Crystals that contain germanium: calculated mean nearest-neighbour distance and band gap

Using CP2K with revPBE+D3(BJ), I calculated the mean nearest-neighbour distance and band gap of 8 crystals that contain germanium, as listed below.

```
crystal             mean nearest-neighbour distance (Å)  band gap (eV)
Rb2GeSnIBr5 (Pmmm)                                3.055           0.21
BaGe2Sn (Cmcm)                                    2.925           0.00
CaAl2Ge2 (P-3m1)                                  2.608           0.00
Ge11Sn5 (P3m1)                                    2.523           0.00
GeSn3O8 (C222)                                    1.992           0.96
GeSnO4 (I-4m2)                                    1.943           0.90
RbKAl2Ge2O8 (P3)                                  1.929           3.93
SiGeO4 (P321)                                     1.673           3.75
```

The band gap and the mean nearest-neighbour distance tended to move in opposite directions: where the band gap was larger, the mean nearest-neighbour distance was mostly smaller. Rb2GeSnIBr5 and CaAl2Ge2 did not fit this. The band gap of Rb2GeSnIBr5 was larger (0.21 eV against 0.00 eV), but its mean nearest-neighbour distance was larger, 3.055 Å against 2.608 Å. The 4 crystals that contain oxygen had a mean band gap of 2.39 eV, against 0.05 eV for the rest.